For 9 crystals of space group P-3m1, we calculated the bulk modulus, electron mean free path at 300 K, basal-plane product of resistivity and mean free path and c-axis phonon-limited resistivity at 300 K with PBEsol, using the unnamed code. The results are collected in the table that follows.

```
crystal   bulk modulus (GPa)  electron mean free path at 300 K (nm)  basal-plane product of resistivity and mean free path (×10⁻¹⁶ Ω m²)  c-axis phonon-limited resistivity at 300 K (μΩ cm)
HfTi2C3               257.39                                  20.26                                                                25.66                                                13.0
Hf2TiC2N              260.13                                  14.06                                                                12.41                                                16.7
AgAuSn2                79.82                                  10.30                                                                 9.74                                                15.2
ZrHf2CN2              267.44                                   7.12                                                                 8.43                                                13.1
Zr2TaC2N              280.61                                   6.61                                                                 9.92                                                22.0
Ti2TaC2N              299.99                                   5.80                                                                 8.19                                                16.3
TaNb2C3               328.25                                   4.25                                                                 7.78                                                19.1
HfTaC2                266.47                                   4.21                                                                12.30                                                29.4
Y3Mg2In                51.73                                   3.80                                                                21.34                                                59.1
```

The basal-plane product of resistivity and mean free path and the bulk modulus are broadly linked in an inverse way, in that crystals with a larger basal-plane product of resistivity and mean free path mostly show a lower bulk modulus. One exception is Hf2TiC2N. Its basal-plane product of resistivity and mean free path of 12.41 ×10⁻¹⁶ Ω m² is larger than the 9.74 ×10⁻¹⁶ Ω m² of AgAuSn2, but its bulk modulus, at 260.13 GPa, is higher than that of AgAuSn2, at 79.82 GPa. Of all the crystals in the table, TaNb2C3 has the highest bulk modulus, at 328.25 GPa, and Y3Mg2In has the lowest, at 51.73 GPa.